This table holds calculated maximum shift of a host atom, defect formation energy and outward shift of the neighbours for 6 point defects in crystals that contain aluminium. The method is PBEsol, and the program is VASP.

| crystal | crystal structure | defect | max. shift of a host atom (Å) | defect formation energy (eV) | mean outward shift of neighbours (Å) |
|---|---|---|---|---|---|
| AlGa5As4P2 | R3 | Al-on-Ga antisite (next to 4 As), cell of 24 atoms | 0.006 | −0.225 | 0.00 |
| AlGaIn2As4 | R3m | Al vacancy, cell of 31 atoms | 0.701 | 3.341 | −0.26 |
| Al4PN3 | P3m1 | P-on-Al antisite (site 4 of 4), cell of 32 atoms | 0.624 | 0.321 | 0.62 |
| NbAlPb2O6 | P4/mmm | Pb vacancy, cell of 29 atoms | 0.481 | 4.154 | 0.04 |
| La3Al11 | Immm | Al vacancy (10-fold site), cell of 27 atoms | 0.219 | 0.631 | −0.06 |
| ScAl2InN4 | P2/m | Sc-on-Al antisite (site 1 of 2), cell of 32 atoms | 0.089 | −1.181 | 0.08 |

Crystals with a higher defect formation energy mostly have a larger maximum shift of a host atom too. The Sc-on-Al antisite in ScAl2InN4 and the Al-on-Ga antisite in AlGa5As4P2 are one counterexample. The defect formation energy of the Al-on-Ga antisite in AlGa5As4P2 (−0.225 eV) is higher than that of the Sc-on-Al antisite in ScAl2InN4 (−1.181 eV), but the maximum shift of a host atom of the Al-on-Ga antisite in AlGa5As4P2 (0.006 Å) is smaller than that of the Sc-on-Al antisite in ScAl2InN4 (0.089 Å). The defect formation energy ranges from −1.181 eV for the Sc-on-Al antisite in ScAl2InN4 up to 4.154 eV for the Pb vacancy in NbAlPb2O6.

Neutral defects only, with atoms exchanged with the pure elements.